Mean nearest-neighbour distance, maximum zone-centre phonon frequency without LO shift and minimum optical phonon frequency of crystals of space group Cm

For 10 crystals of space group Cm, the mean nearest-neighbour distance, maximum zone-centre phonon frequency without LO shift and minimum optical phonon frequency were calculated with SevenNet-0 using SevenNet 0.13.0. The results are given in the table. Values of the mean atomic mass were obtained from the formula, not from the calculations.

| crystal | mean nearest-neighbour distance (Å) | mean atomic mass (u) | max. phonon at Γ, no LO shift (cm⁻¹) | min. optical phonon at Γ (cm⁻¹) |
|---|---|---|---|---|
| Al2Ga3Sb4As | 2.6170 | 82.51 | 294.46 | 51.3 |
| Al3SbAsP | 2.4464 | 51.43 | 376.74 | 81.3 |
| Co2SbAs | 2.3933 | 78.64 | 272.72 | 35.5 |
| W3Mo2C5 | 2.1978 | 80.35 | 621.82 | 84.9 |
| YScAl2N4 | 2.0754 | 30.48 | 695.41 | -128.2 |
| MgCu3O4 | 1.9617 | 34.87 | 512.46 | 57.6 |
| LaSc5Al2O12 | 1.9327 | 30.48 | 750.78 | 52.4 |
| Zn2Al3InO8 | 1.9313 | 32.47 | 674.07 | 94.2 |
| MgMnGe2N4 | 1.8973 | 35.07 | 745.06 | -156.3 |
| Al2Ga3BN6 | 1.8076 | 29.83 | 821.67 | -180.3 |

The largest mean nearest-neighbour distance in the table is found for Al2Ga3Sb4As, with 2.6170 Å. The smallest mean nearest-neighbour distance is that of Al2Ga3BN6, with 1.8076 Å. With some exceptions, the crystals with a larger mean nearest-neighbour distance are those with a lower maximum zone-centre phonon frequency without LO shift. One deviation concerns Al2Ga3Sb4As and Co2SbAs: with 2.6170 Å against 2.3933 Å, Al2Ga3Sb4As has the larger mean nearest-neighbour distance, yet its maximum zone-centre phonon frequency without LO shift, 294.46 cm⁻¹, is higher than the 272.72 cm⁻¹ of Co2SbAs. A similar mean nearest-neighbour distance does not imply a similar maximum zone-centre phonon frequency without LO shift, as seen for MgCu3O4 (1.9617 Å, 512.46 cm⁻¹) and LaSc5Al2O12 (1.9327 Å, 750.78 cm⁻¹). The negative entries in the phonon frequency table correspond to imaginary frequencies. Each such entry indicates that the structure is not stable in this form.